Calculated Fermi velocity and density of states near the Fermi level of crystals of three elements

Calculated Fermi velocity and density of states near the Fermi level (method SCAN, code VASP) are tabulated for 7 crystals of three elements. Before these calculations, all structures were relaxed with LDA. No calculation is involved in the mean atomic mass. It is fixed by the formula.

\begin{tabular}{lrrrr}
\hline
crystal & structure & mean Fermi velocity (×10⁵ m/s) & mean atomic mass (u) & DOS within 0.2 eV of the Fermi level (states/eV per atom) \\
\hline
AlWN2 & Pmm2 & 5.638 & 59.7 & 0.2 \\
AgAuSb2 & Cmmm & 12.587 & 137.1 & 0.4 \\
RuWN2 & Pmm2 & 3.313 & 78.2 & 0.5 \\
TaMoN2 & P-6m2 & 3.594 & 76.2 & 0.5 \\
HfMoN2 & P-6m2 & 2.953 & 75.6 & 0.6 \\
La2ScTa & Pmm2 & 2.706 & 125.9 & 1.1 \\
La2ScHf & Pmm2 & 2.038 & 125.3 & 1.5 \\
\hline
\end{tabular}

AgAuSb2 marks the upper end of the Fermi velocity range with 12.587 ×10⁵ m/s, and La2ScHf the lower end with 2.038 ×10⁵ m/s. Across the table, the density of states near the Fermi level largely falls as the Fermi velocity rises. Compare AgAuSb2 and AlWN2: Fermi velocity 12.587 ×10⁵ m/s and 5.638 ×10⁵ m/s, density of states near the Fermi level 0.4 states/eV per atom and 0.2 states/eV per atom. Despite the higher Fermi velocity, AgAuSb2 has the higher density of states near the Fermi level.